**Crystals that contain beryllium: density, mean nearest-neighbour distance and effective hole mass**

The following table gives density, mean nearest-neighbour distance and effective hole mass for each of 7 crystals that contain beryllium, as calculated at the PBE level in SIESTA.

```
crystal      structure  density (g/cm³)  mean nearest-neighbour distance (Å)  hole mass (mₑ)
Be3HgS4             Cm            4.305                               2.1644            0.66
ZnBeS2            P3m1            3.318                               2.1801            0.56
Be3CdSe2S2        P3m1            4.102                               2.1973            0.68
Sc3BePS4         P-43m            2.830                               2.3072            1.09
Mg2Be2TeSe3        R3m            3.720                               2.4192            0.44
K2Be2AsP         P-6m2            2.577                               2.5926            0.38
K2Be2BiAs        P-6m2            4.038                               2.7543            0.23
```

At the upper end of the effective hole mass column stands Sc3BePS4 with 1.09 mₑ. At the lower end stands K2Be2BiAs with 0.23 mₑ. When the crystals are compared pairwise, the one with the larger effective hole mass mostly has the smaller mean nearest-neighbour distance. Against this trend, Sc3BePS4 has a larger effective hole mass than Be3HgS4 (1.09 mₑ versus 0.66 mₑ), and still the mean nearest-neighbour distance of Sc3BePS4 is larger: 2.3072 Å against 2.1644 Å. If the table is split into the 4 crystals that contain sulfur and the remainder, the mean effective hole mass is 0.75 mₑ in the first group and 0.35 mₑ in the second.